We calculated the distance to the site's neighbours and change in volume per atom of 18 point defects in crystals that contain titanium with SevenNet-l3i5, using SevenNet 0.13.0. The table shows the results.

| crystal | crystal structure | defect | mean distance to neighbours (Å) | change in volume (%) |
|---|---|---|---|---|
| TiSiC2 | P3m1 | As-doped, cell of 48 atoms | 2.41 | 2.819 |
| Ti2CuS4 | spinel | 12.5% As | 2.46 | 2.237 |
| Na2TiMoO6 | R3 | Zr-doped, cell of 40 atoms | 2.07 | 2.075 |
| PbTiO3 | Cmm2 | 16.7% In, −0.5% biaxial strain in the (110) plane | 2.13 | 1.625 |
| Sr2ZrTiO6 | I4/m | Y-doped, cell of 40 atoms | 2.23 | 1.560 |
| TiAl3 | I4/mmm | 4.17% In | 2.89 | 1.362 |
| ZrTiN2 | R-3m | F-doped, cell of 28 atoms | 2.34 | 0.880 |
| Sr3Ti2SnO9 | P4/mmm | N-doped, cell of 30 atoms | 1.98 | 0.721 |
| HfTiPb2O6 | P4mm | In-doped, cell of 30 atoms | 2.69 | 0.498 |
| Hf4TiC5 | R-3m | 5% B | 2.32 | 0.464 |
| HfTiN2 | P4/mmm | O-doped, cell of 32 atoms | 2.28 | 0.284 |
| BaCaTi2O6 | Amm2 | N-doped, cell of 30 atoms | 1.89 | 0.024 |
| TiSnO4 | I-4m2 | Ta-doped, cell of 30 atoms | 1.99 | -0.146 |
| Ti3NbAl2C2 | P3m1 | N-doped, cell of 32 atoms | 2.14 | -0.272 |
| ZrHf2TiO8 | P-42m | Ta-doped, cell of 24 atoms | 2.19 | -0.282 |
| Ti3Au | Pm-3n | Mn-doped, cell of 32 atoms | 2.95 | -0.407 |
| TiMoN2 | P6_3/mmc | Mn-doped, cell of 32 atoms | 2.11 | -0.519 |
| ZrTiAl2Sb2 | F222 | 25% As | 3.13 | -3.026 |

No clear connection between the distance to the site's neighbours and the change in volume per atom can be seen in this table. As-doped TiSiC2 has the largest change in volume per atom in the table, 2.819 %, and ZrTiAl2Sb2 with 25% As has the smallest, -3.026 %.